Table of maximum zone-centre phonon frequency without LO shift and volume per atom: crystals of three elements

This table covers 8 crystals of three elements. Their maximum zone-centre phonon frequency without LO shift and volume per atom come from PBE calculations run in SIESTA 5.4.2.

| crystal | max. phonon at Γ, no LO shift (cm⁻¹) | volume per atom (Å³) |
|---|---|---|
| NbAg3S4 (P-43m) | 378.49 | 27.78 |
| InBSb2 (R3m) | 510.04 | 27.34 |
| Ti3VSi4 (Pmmm) | 399.92 | 14.33 |
| MoPbO3 (cubic perovskite) | 543.57 | 13.10 |
| Hf2CN (P-3m1) | 696.51 | 12.29 |
| AgWO3 (cubic perovskite) | 595.80 | 12.25 |
| Cr3GaN (Pm-3m) | 661.26 | 11.19 |
| Li2MoO4 (spinel) | 875.59 | 11.12 |

Of all entries, NbAg3S4 reaches the largest volume per atom (27.78 Å³) and Li2MoO4 the smallest (11.12 Å³). Crystals with a larger volume per atom mostly have a lower maximum zone-centre phonon frequency without LO shift. The tendency fails for InBSb2 and Ti3VSi4. Although InBSb2 has the larger volume per atom, 27.34 Å³ against 14.33 Å³, its maximum zone-centre phonon frequency without LO shift of 510.04 cm⁻¹ is higher than the 399.92 cm⁻¹ of Ti3VSi4.